Mean nearest-neighbour distance and density calculated for crystals of two elements

Using SIESTA, the mean nearest-neighbour distance and density were calculated at the AM05 level for 15 crystals of two elements, and the values are summarised in the following table. Unlike the other columns, the mean atomic mass is obtained from the formula rather than from the calculations.

```
crystal  structure  mean atomic mass (u)  mean nearest-neighbour distance (Å)  density (g/cm³)
GeO2        P3_221                  34.9                                 1.78            4.243
VO2         rutile                  27.6                                 1.91            4.766
ScF3     ReO3 type                  25.5                                 2.02            2.576
YN       rock salt                  51.5                                 2.43            5.941
NaO      CsCl type                  19.5                                 2.46            2.818
SrH2      fluorite                  29.9                                 2.53            2.980
SiGe         I-4m2                  50.4                                 2.56            5.035
CoMo     CsCl type                  77.4                                 2.56            9.922
GeS        WC type                  52.3                                 2.72            4.448
AgPt       WC type                 151.5                                 2.76           16.056
LiAg3       I4/mmm                  82.6                                 2.83            8.484
BaGe          Cmcm                 105.0                                 3.03            5.403
Li2Pb5      P4/mbm                 150.0                                 3.14            9.330
LiBi        P4/mmm                 108.0                                 3.16            7.590
SrLa     CsCl type                 113.3                                 3.80            4.461
```

The largest mean nearest-neighbour distance in the table is that of SrLa (3.80 Å), and the smallest is that of GeO2 (1.78 Å). The mean atomic mass and the mean nearest-neighbour distance broadly increase together across the table.

This tendency is not without exceptions. GeO2 has a higher mean atomic mass than NaO (34.9 u against 19.5 u), yet its mean nearest-neighbour distance is smaller (1.78 Å against 2.46 Å). Another departure from the tendency concerns AgPt and LiBi, with mean atomic mass values of 151.5 u and 108.0 u and mean nearest-neighbour distance values of 2.76 Å and 3.16 Å, respectively, so that the higher mean atomic mass is here accompanied by the smaller mean nearest-neighbour distance.